## Crystals that contain nickel: Young's modulus and Fermi velocity

For 6 crystals that contain nickel, the Young's modulus and Fermi velocity were calculated with optB88-vdW in SIESTA 5.4.2 and are given in the table.

```
crystal,Young's modulus (GPa),mean Fermi velocity (×10⁵ m/s)
NiSn (CsCl type),32.59,6.131
NiSi (Pmmn),144.53,5.750
ZnNi (CsCl type),116.46,4.883
FeCoNiPt (Pmmm),262.25,3.608
TiZnNi2 (Pmmm),156.71,3.182
ZnNi2Re (Pmmm),193.15,2.638
```

- As a rule, a higher Young's modulus goes with a lower Fermi velocity, though not in every case.
- An exception: NiSi, with Young's modulus 144.53 GPa, has a Fermi velocity of 5.750 ×10⁵ m/s, while ZnNi, with Young's modulus 116.46 GPa, has 4.883 ×10⁵ m/s. So NiSi has the higher Young's modulus, but its Fermi velocity is higher.
- For the 3 crystals that contain zinc, the mean Fermi velocity is 3.568 ×10⁵ m/s, against 5.163 ×10⁵ m/s for the others.